Calculated minimum direct gaps for crystals that contain selenium

Calculated with mBJ in VASP 6.6.1, the minimum direct gaps of 8 crystals that contain selenium are listed here. The structures used here had been relaxed with rev-vdW-DF2. Mean atomic masses come from the formulas, not from the calculations.

| crystal | mean atomic mass (u) | minimum direct gap (eV) |
|---|---|---|
| ZrPtSnSe6 (R3) | 97.6 | 1.28 |
| WMo3Se8 (Imm2) | 92.0 | 1.27 |
| ZrHfPtSe6 (R3) | 104.3 | 1.27 |
| SnSe (Pnma) | 98.8 | 1.06 |
| Pb8Se5S3 (Pm) | 134.3 | 0.94 |
| Sn4SeS3 (Imm2) | 81.2 | 0.91 |
| SnSe (Cmcm) | 98.8 | 0.68 |
| GeSnSe2 (Pma2) | 87.3 | 0.68 |

Averaged over the 5 crystals that contain tin, the minimum direct gap is 0.92 eV, against 1.16 eV for the rest. Knowing the minimum direct gap of a crystal here says little about its mean atomic mass.